**Table of density of states near the Fermi level and Fermi velocity for crystals of three elements**

The table below covers 11 crystals of three elements. For each one it gives the density of states near the Fermi level and Fermi velocity as I computed them with PBE in VASP.

| crystal | structure | DOS within 0.2 eV of the Fermi level (states/eV per atom) | mean Fermi velocity (×10⁵ m/s) |
|---|---|---|---|
| Li2GaIr | F-43m | 0.299 | 8.1 |
| Al2RhRu | Heusler | 0.289 | 8.0 |
| YInCu2 | Heusler | 0.356 | 6.7 |
| NbMoN2 | P-3m1 | 0.406 | 5.9 |
| TaMoN2 | P-3m1 | 0.401 | 6.0 |
| ZrTaGe2 | R-3m | 0.553 | 4.4 |
| CuSnO2 | I4mm | 0.579 | 3.0 |
| TaAl2Ag | I4/mmm | 0.685 | 3.1 |
| Al2SbP | R-3m | 0.384 | 8.6 |
| CuAuGe2 | P-3m1 | 0.354 | 9.9 |
| LiZn2Tl | I4/mmm | 0.324 | 10.9 |

Crystals with a higher density of states near the Fermi level mostly have a lower Fermi velocity, though not in every case. I'd point to CuAuGe2 and Al2RhRu as one exception. The density of states near the Fermi level is 0.354 states/eV per atom for CuAuGe2 and 0.289 states/eV per atom for Al2RhRu, while the Fermi velocity is 9.9 ×10⁵ m/s for CuAuGe2 and 8.0 ×10⁵ m/s for Al2RhRu, so the Fermi velocity of CuAuGe2 is higher despite its higher density of states near the Fermi level. Taking only the 3 crystals that contain tantalum, the average density of states near the Fermi level is 0.546 states/eV per atom. The remaining crystals average 0.374 states/eV per atom. I get the highest density of states near the Fermi level for TaAl2Ag, 0.685 states/eV per atom, and the lowest density of states near the Fermi level for Al2RhRu, 0.289 states/eV per atom.